# Computed mean nearest-neighbour distance, longitudinal speed of sound, Young's modulus and Poisson's ratio of crystals of four elements

The table below lists the mean nearest-neighbour distance, longitudinal speed of sound, Young's modulus and Poisson's ratio of 13 crystals of four elements, calculated with PET-OMAD-S in UPET.

<table>
<tr><th>crystal</th><th>structure</th><th>mean nearest-neighbour distance (Å)</th><th>longitudinal speed of sound (km/s)</th><th>Young's modulus (GPa)</th><th>Poisson's ratio</th></tr>
<tr><td>Sr3Ca3Au2Hg2</td><td>Amm2</td><td>3.1631</td><td>2.8</td><td>35.58</td><td>0.314</td></tr>
<tr><td>ZnHgSnSe4</td><td>I-4</td><td>2.4953</td><td>2.9</td><td>41.24</td><td>0.261</td></tr>
<tr><td>MgZnHgTe3</td><td>Imm2</td><td>2.7212</td><td>3.2</td><td>37.17</td><td>0.347</td></tr>
<tr><td>GaIn4BSb6</td><td>Cm</td><td>2.6151</td><td>3.6</td><td>55.05</td><td>0.309</td></tr>
<tr><td>In6Sb3AsP2</td><td>P31m</td><td>2.6355</td><td>3.8</td><td>55.57</td><td>0.309</td></tr>
<tr><td>Na3Lu2YS6</td><td>C2/m</td><td>2.7315</td><td>4.1</td><td>62.32</td><td>0.260</td></tr>
<tr><td>Si2Ge4SnPb</td><td>Cm</td><td>2.4679</td><td>4.1</td><td>73.86</td><td>0.282</td></tr>
<tr><td>GaB2SbN2</td><td>Cm</td><td>1.6785</td><td>5.0</td><td>94.78</td><td>0.229</td></tr>
<tr><td>Al2In3P4N</td><td>R3m</td><td>2.3089</td><td>5.5</td><td>92.04</td><td>0.305</td></tr>
<tr><td>Al4SbAs2P</td><td>I-42m</td><td>2.4342</td><td>5.6</td><td>91.43</td><td>0.268</td></tr>
<tr><td>ZrTiWSi6</td><td>P2</td><td>2.5513</td><td>6.9</td><td>265.98</td><td>0.216</td></tr>
<tr><td>Na2LiCo3O6</td><td>C2/m</td><td>1.9880</td><td>7.3</td><td>233.04</td><td>0.227</td></tr>
<tr><td>LaSc6GaN8</td><td>C2/m</td><td>2.1494</td><td>7.9</td><td>266.09</td><td>0.255</td></tr>
</table>

There is a broad tendency for the mean nearest-neighbour distance to move opposite to the Young's modulus, so that a higher Young's modulus mostly comes with a smaller mean nearest-neighbour distance. Not every pair follows it, however. For Na3Lu2YS6 the Young's modulus is 62.32 GPa and for ZnHgSnSe4 it is 41.24 GPa, so Na3Lu2YS6 has the higher Young's modulus, but its mean nearest-neighbour distance of 2.7315 Å is larger than the 2.4953 Å found for ZnHgSnSe4.

Another departure from the trend appears with ZrTiWSi6 and Al2In3P4N. Although the Young's modulus of ZrTiWSi6 is higher (265.98 GPa compared with 92.04 GPa for Al2In3P4N), its mean nearest-neighbour distance (2.5513 Å) is larger than that of Al2In3P4N (2.3089 Å). The mean nearest-neighbour distance ranges from 1.6785 Å for GaB2SbN2 to 3.1631 Å for Sr3Ca3Au2Hg2.